**Table: band gap, shear modulus and volume per atom of crystals of four elements**

Calculations with SOGGA in VASP gave the band gap, shear modulus and volume per atom listed here. The table holds 11 crystals of four elements.

| crystal | structure | band gap (eV) | shear modulus (GPa) | volume per atom (Å³) |
|---|---|---|---|---|
| Mg2AlCuSe4 | I-42m | 1.38 | 18.6 | 23.45 |
| YSc2InN4 | P4/mmm | 0.39 | 131.6 | 12.34 |
| Zr2SiGeO8 | I-4m2 | 4.70 | 92.2 | 11.29 |
| InAgTeSe | I2_12_12_1 | 0.00 | 13.7 | 29.68 |
| Hf2SiGeO8 | I-4m2 | 4.85 | 100.3 | 11.05 |
| NaGa2AgSe4 | I-4 | 0.97 | 10.5 | 25.05 |
| In4SeC2S | I-4 | 0.51 | 35.8 | 20.87 |
| MgZn2SeS2 | I-4m2 | 1.95 | 25.3 | 21.17 |
| CuAgSi4P6 | Cm | 0.00 | 46.5 | 18.20 |
| Al4SeC2S | I-4 | 1.25 | 62.3 | 15.70 |
| Zn2BeSeS2 | I-4m2 | 2.35 | 37.6 | 18.25 |

YSc2InN4 has the highest shear modulus, at 131.6 GPa. NaGa2AgSe4 has the lowest, at 10.5 GPa. Crystals with a larger volume per atom mostly have a lower shear modulus. The tendency does not hold for YSc2InN4 and Zr2SiGeO8. The volume per atom is 12.34 Å³ for YSc2InN4 and 11.29 Å³ for Zr2SiGeO8. The shear modulus is 131.6 GPa for YSc2InN4 and 92.2 GPa for Zr2SiGeO8, so higher for YSc2InN4. Consider the 7 crystals that contain selenium. On average their shear modulus is 29.1 GPa. The remaining crystals average 92.7 GPa.